The table lists the elastic constant C44, elastic constant C13 and volume per atom of 9 crystals that contain gallium. All values were calculated with PET-OMAD-S in UPET.

```
crystal,C44 (GPa),C13 (GPa),volume per atom (Å³)
AlGaInN3 (P3m1),64.6,89.21,12.399
Y3Ga2InN6 (P3m1),37.2,103.66,15.298
GaCu2BS4 (I-4),61.7,79.53,15.934
Al7Ga (P4/mmm),33.8,61.94,16.249
GaAgTeSe (P4/mmm),18.2,34.48,21.986
Ga5SbAs4 (I-4m2),46.0,42.93,23.811
Ga5InSbAs5 (P3m1),26.7,29.38,24.577
RbGaSbH (P3m1),16.1,14.52,25.668
GaCd2AgSe4 (I-42m),23.9,46.18,26.186
```

Where the volume per atom is larger, the elastic constant C13 is usually lower. Compare GaCd2AgSe4 with GaAgTeSe. The volume per atom is larger for GaCd2AgSe4 (26.186 Å³ against 21.986 Å³). The elastic constant C13 is higher for GaCd2AgSe4 (46.18 GPa against 34.48 GPa). This runs against the tendency.

Among these crystals, the volume per atom is largest for GaCd2AgSe4 (26.186 Å³). It is smallest for AlGaInN3 (12.399 Å³). 3 crystals in the table contain antimony. Their mean volume per atom is 24.685 Å³. The mean for the other crystals is 18.009 Å³.